# Calculated degree of spin polarisation near the Fermi level, density of states near the Fermi level and net spin moment per atom of crystals that contain chromium

The table lists the degree of spin polarisation near the Fermi level, density of states near the Fermi level and net spin moment per atom of 16 crystals that contain chromium, calculated with PBE in CP2K 2026.2. Before these calculations, each structure was relaxed with PBEsol.

```json
[
  {"crystal": "ScCrGe2", "structure": "Cmcm", "degree of spin polarisation (%)": 1, "DOS within 0.2 eV of the Fermi level (states/eV per atom)": 0.73, "net moment per atom (μB)": 0.49},
  {"crystal": "MnCr3Si4", "structure": "R3", "degree of spin polarisation (%)": 10, "DOS within 0.2 eV of the Fermi level (states/eV per atom)": 0.72, "net moment per atom (μB)": 0.49},
  {"crystal": "CrSiPb", "structure": "C2", "degree of spin polarisation (%)": 10, "DOS within 0.2 eV of the Fermi level (states/eV per atom)": 0.68, "net moment per atom (μB)": 0.76},
  {"crystal": "CrMoN2", "structure": "P3m1", "degree of spin polarisation (%)": 39, "DOS within 0.2 eV of the Fermi level (states/eV per atom)": 0.58, "net moment per atom (μB)": 0.42},
  {"crystal": "MnCrSbP", "structure": "P3m1", "degree of spin polarisation (%)": 0, "DOS within 0.2 eV of the Fermi level (states/eV per atom)": 0.56, "net moment per atom (μB)": 1.24},
  {"crystal": "Cr2BiSb3", "structure": "Pm", "degree of spin polarisation (%)": 19, "DOS within 0.2 eV of the Fermi level (states/eV per atom)": 0.55, "net moment per atom (μB)": 0.96},
  {"crystal": "LaCrGe2", "structure": "Cmcm", "degree of spin polarisation (%)": 12, "DOS within 0.2 eV of the Fermi level (states/eV per atom)": 0.55, "net moment per atom (μB)": 0.87},
  {"crystal": "Nb2CrCN2", "structure": "Immm", "degree of spin polarisation (%)": 26, "DOS within 0.2 eV of the Fermi level (states/eV per atom)": 0.53, "net moment per atom (μB)": 0.39},
  {"crystal": "Cr3S4", "structure": "C2/m", "degree of spin polarisation (%)": 44, "DOS within 0.2 eV of the Fermi level (states/eV per atom)": 0.50, "net moment per atom (μB)": 1.11},
  {"crystal": "CrRhS2O2", "structure": "Cmmm", "degree of spin polarisation (%)": 55, "DOS within 0.2 eV of the Fermi level (states/eV per atom)": 0.48, "net moment per atom (μB)": 0.35},
  {"crystal": "NbCrS4", "structure": "Cmmm", "degree of spin polarisation (%)": 42, "DOS within 0.2 eV of the Fermi level (states/eV per atom)": 0.43, "net moment per atom (μB)": 0.44},
  {"crystal": "ZrTiCrN3", "structure": "P3m1", "degree of spin polarisation (%)": 3, "DOS within 0.2 eV of the Fermi level (states/eV per atom)": 0.38, "net moment per atom (μB)": 0.34},
  {"crystal": "HfTiCrN3", "structure": "Imm2", "degree of spin polarisation (%)": 19, "DOS within 0.2 eV of the Fermi level (states/eV per atom)": 0.33, "net moment per atom (μB)": 0.34},
  {"crystal": "NbCrCN", "structure": "R3m", "degree of spin polarisation (%)": 33, "DOS within 0.2 eV of the Fermi level (states/eV per atom)": 0.27, "net moment per atom (μB)": 0.48},
  {"crystal": "VCr2As2I2", "structure": "C2/m", "degree of spin polarisation (%)": 89, "DOS within 0.2 eV of the Fermi level (states/eV per atom)": 0.24, "net moment per atom (μB)": 1.29},
  {"crystal": "KCrF3", "structure": "cubic perovskite", "degree of spin polarisation (%)": 100, "DOS within 0.2 eV of the Fermi level (states/eV per atom)": 0.19, "net moment per atom (μB)": 0.80}
]
```

The highest degree of spin polarisation near the Fermi level belongs to KCrF3, at 100 %. The lowest degree of spin polarisation near the Fermi level belongs to MnCrSbP, at 0 %. Where the degree of spin polarisation near the Fermi level is higher, the density of states near the Fermi level is usually lower. One case against the trend: for CrMoN2 the degree of spin polarisation near the Fermi level is 39 % and the density of states near the Fermi level is 0.58 states/eV per atom, for ZrTiCrN3 the degree of spin polarisation near the Fermi level is 3 % and the density of states near the Fermi level is 0.38 states/eV per atom. The higher degree of spin polarisation near the Fermi level here comes with the higher density of states near the Fermi level.